# Maximum shift of a host atom and defect formation energy of point defects in crystals that contain aluminium

The following table holds calculated values. It gives the maximum shift of a host atom and defect formation energy for 14 point defects in crystals that contain aluminium. The calculations used PET-OMat-S in UPET 0.3.1.

```
crystal,crystal structure,defect,max. shift of a host atom (Å),defect formation energy (eV)
AlIn4SbAs4,R3m,"As vacancy (site 4 of 4), cell of 29 atoms",0.550,2.20
AlIn4As5,Cm,"As vacancy (site 3 of 5), cell of 29 atoms",0.489,2.12
Al6Cu3Pt,P3m1,"Cu vacancy (site 2 of 3), cell of 29 atoms",0.116,0.60
AlNiCu,P3m1,"Al-on-Ni antisite, cell of 27 atoms",0.111,-0.50
Al6GaSb7,I-4m2,"Al interstitial, cell of 29 atoms",0.109,1.76
Sc3Al2N5,R-3m,"Al-on-Sc antisite (site 2 of 2), cell of 40 atoms",0.089,1.79
AlAg3,Cu3Au type,"Ag vacancy, cell of 31 atoms",0.087,0.57
Al2Ga3InP6,P-4m2,"Al vacancy, cell of 23 atoms",0.086,4.70
Al,fcc,"C interstitial, cell of 37 atoms",0.072,1.12
Sc2Ta2Al3,P6/mmm,"Al-on-Sc antisite, cell of 28 atoms",0.068,0.58
Al3B3AsP5,Pmm2,"P-on-Al antisite (next to 4 P), cell of 24 atoms",0.048,2.39
Ti2AlCu,P4/mmm,"Ti-on-Cu antisite, cell of 32 atoms",0.037,0.84
Al4NiRhRu2,R-3m,"Ru-on-Rh antisite, cell of 32 atoms",0.024,0.81
AlN,zinc blende,"N vacancy, cell of 31 atoms",0.007,1.44
```

No crystal in the table has a defect formation energy above that of the Al vacancy in Al2Ga3InP6, which is 4.70 eV. None has a defect formation energy below that of the Al-on-Ni antisite in AlNiCu, which is −0.50 eV. Knowing the maximum shift of a host atom of a crystal here says little about its defect formation energy. 3 crystals in the table contain indium. Their mean defect formation energy is 3.01 eV. The mean for the other crystals is 1.04 eV. Compare the Ag vacancy in AlAg3 with the Al vacancy in Al2Ga3InP6. Their maximum shift of a host atom is close, at 0.087 Å and 0.086 Å. Their defect formation energy is clearly different, at 0.57 eV and 4.70 eV.

Every defect is neutral. The pure elements serve as the source and sink of the exchanged atoms.